## Calculated minimum direct gap, ionisation energy and electron affinity of films that contain sulfur

The table below lists the minimum direct gap, ionisation energy and electron affinity of 6 films that contain sulfur, calculated with PBE+D3 in GPAW 26.7.0. Structures used here had been relaxed beforehand with PBE.

| crystal | crystal structure | film | minimum direct gap (eV) | ionisation energy (eV) | electron affinity (eV) |
|---|---|---|---|---|---|
| Si2SO3(001) | – | 7 Å, S at the surface | 2.90 | 7.06 | 4.18 |
| ZnS(11-20) | wurtzite | 5.8 Å | 2.76 | 6.28 | 3.52 |
| Zn2SeS(10-10) | P6_3mc | 3.4 Å | 2.23 | 5.79 | 3.56 |
| SnS2(110) | I-42d | 10.8 Å | 1.55 | 6.24 | 4.70 |
| CdS(10-10) | wurtzite | 10.9 Å | 1.43 | 5.96 | 4.53 |
| BaSeS(010) | Cc | 7.4 Å | 1.09 | 3.78 | 2.71 |

Where ionisation energy is higher, minimum direct gap is usually larger too. One exception: SnS2(110) has the higher ionisation energy (6.24 eV against 5.79 eV for Zn2SeS(10-10)), yet its minimum direct gap (1.55 eV) is smaller than that of Zn2SeS(10-10) (2.23 eV).